Crystals that contain bismuth: calculated density of states near the Fermi level and mean nearest-neighbour distance

For 11 crystals that contain bismuth, the density of states near the Fermi level and mean nearest-neighbour distance were calculated with optB88-vdW in CP2K. The values are collected in the following table. The column with the mean atomic mass is derived from the formula and not from any calculation.

```
crystal    structure  mean atomic mass (u)  DOS within 0.2 eV of the Fermi level (states/eV per atom)  mean nearest-neighbour distance (Å)
InTl2Bi3      P4/mmm                191.75                                                      0.512                                3.413
LaBi       rock salt                173.94                                                      0.150                                3.339
Ba2Bi2Te5      P-3m1                147.85                                                      1.135                                3.295
YBi        rock salt                148.94                                                      0.145                                3.170
LuBi       rock salt                191.97                                                      0.143                                3.121
Sc2AlBi3       P-6m2                123.97                                                      0.376                                3.025
ScBi       rock salt                126.97                                                      0.187                                3.024
AuBi       NiAs type                202.97                                                      0.426                                2.942
GeBiSbS4         R3m                 75.94                                                      0.493                                2.623
BiSbTe2O2       Cmmm                102.99                                                      0.380                                2.509
HgSiBiN         P3m1                112.92                                                      0.163                                2.144
```

Within this set, the density of states near the Fermi level does not follow the mean atomic mass in any clear way. Among these crystals, Ba2Bi2Te5 has the highest density of states near the Fermi level, at 1.135 states/eV per atom, and LuBi the lowest, at 0.143 states/eV per atom. With a mean atomic mass of 147.85 u for Ba2Bi2Te5 and 148.94 u for YBi, the two crystals are almost equal in this respect. Their density of states near the Fermi level, however, is 1.135 states/eV per atom and 0.145 states/eV per atom. In the series ScBi 0.187 states/eV per atom, YBi 0.145 states/eV per atom, LaBi 0.150 states/eV per atom, one element is replaced by the next heavier member of its group, but the density of states near the Fermi level does not change in one direction throughout.